### Films with (100) faces: mean nearest-neighbour distance, electron affinity and minimum direct gap

The numbers in this table are calculated, not measured: mean nearest-neighbour distance, electron affinity and minimum direct gap for 9 films with (100) faces, from PBEsol runs in VASP.

```
crystal           crystal structure                   film  mean nearest-neighbour distance (Å)  electron affinity (eV)  minimum direct gap (eV)
In2O3(100)                     C2/m                  5.8 Å                                2.091                     5.6                     0.79
Hf3S2O4(100)                      –  8 Å, S at the surface                                2.107                     5.1                     1.52
Ag2GeS3(100)                 Cmc2_1                 17.5 Å                                2.295                     4.7                     0.91
Al5As4P(100)                    I-4                  8.9 Å                                2.427                     4.6                     0.59
Al4GaP5(100)                   Imm2                  7.7 Å                                2.333                     4.4                     1.32
HfTiO4(100)                      C2                  4.8 Å                                1.861                     4.2                     3.89
AlGaInBiSb4(100)                I-4                  6.4 Å                                2.703                     4.2                     0.66
Te2Se(100)                       C2                  7.2 Å                                2.635                     4.1                     0.85
Be4CdSe5(100)                 I-4m2                  7.4 Å                                2.222                     3.6                     1.87
```

Roughly speaking, minimum direct gap runs against mean nearest-neighbour distance: a larger mean nearest-neighbour distance mostly goes with a smaller minimum direct gap. Al4GaP5(100) and In2O3(100) don't fit this. The mean nearest-neighbour distance of Al4GaP5(100) is larger (2.333 Å vs. 2.091 Å), but its minimum direct gap of 1.32 eV is larger than the 0.79 eV of In2O3(100).